# Minimum direct gaps of crystals that contain hafnium

Values for minimum direct gaps of 13 crystals that contain hafnium come from PBE calculations run in CP2K. Relaxation was done separately, with r2SCAN. The mean atomic mass column is taken from the formula, not calculated.

| crystal | minimum direct gap (eV) | mean atomic mass (u) |
|---|---|---|
| Hf2TiPb3O9 (P4/mmm) | 1.7 | 78 |
| HfTiPb2O6 (P4mm) | 2.8 | 74 |
| LaHf2TaO8 (I-4) | 4.0 | 67 |
| Ba3HfSn2O9 (P4/mmm) | 1.8 | 65 |
| Hf3GeO8 (P-4m2) | 1.2 | 61 |
| Hf2GeO6 (C222) | 4.6 | 58 |
| ZrHf2GeO8 (P2) | 3.9 | 54 |
| Hf2TiGeO8 (P2) | 3.0 | 50 |
| SrCaZrHfO6 (F-43m) | 3.6 | 49 |
| HfTiGe2O6 (Fm-3m) | 1.7 | 47 |
| HfSiO4 (I4_1md) | 3.4 | 45 |
| HfSiO4 (Pmma) | 4.3 | 45 |
| Mg2HfTiO6 (Fm-3m) | 1.2 | 37 |

I see no consistent link between the mean atomic mass and the minimum direct gap in these data. Mean minimum direct gap: 2.1 eV for the 5 crystals that contain titanium, 3.4 eV for the others.